## Crystals that contain aluminium: mean nearest-neighbour distance and density

We start from a table of 9 crystals that contain aluminium. For each one it gives the mean nearest-neighbour distance and density, as calculated with PET-OMAD-S in UPET 0.3.1.

| crystal | structure | mean nearest-neighbour distance (Å) | density (g/cm³) |
|---|---|---|---|
| Al2B4P3N3 | Cm | 1.6395 | 2.47 |
| Al5B2N7 | R3m | 1.7459 | 3.28 |
| ScAl2N3 | Cmc2_1 | 1.9232 | 3.40 |
| Al4InAs3P2 | R3m | 2.4341 | 3.70 |
| Al4In3Sb4As3 | R3m | 2.5982 | 4.82 |
| YScAlN3 | I4mm | 2.0623 | 4.83 |
| Al2GaIn2As5 | Cm | 2.4910 | 4.86 |
| Al3InN4 | Pm-3m | 2.1251 | 5.45 |
| AlAgPtRu | F-43m | 2.6641 | 12.29 |

The mean nearest-neighbour distance ranges from 1.6395 Å for Al2B4P3N3 up to 2.6641 Å for AlAgPtRu. If we order the crystals by mean nearest-neighbour distance, the density mostly increases along the list as well. A case that runs against it is Al4In3Sb4As3, whose mean nearest-neighbour distance of 2.5982 Å exceeds the 2.1251 Å of Al3InN4, while its density of 4.82 g/cm³ is lower than the value for Al3InN4, 5.45 g/cm³.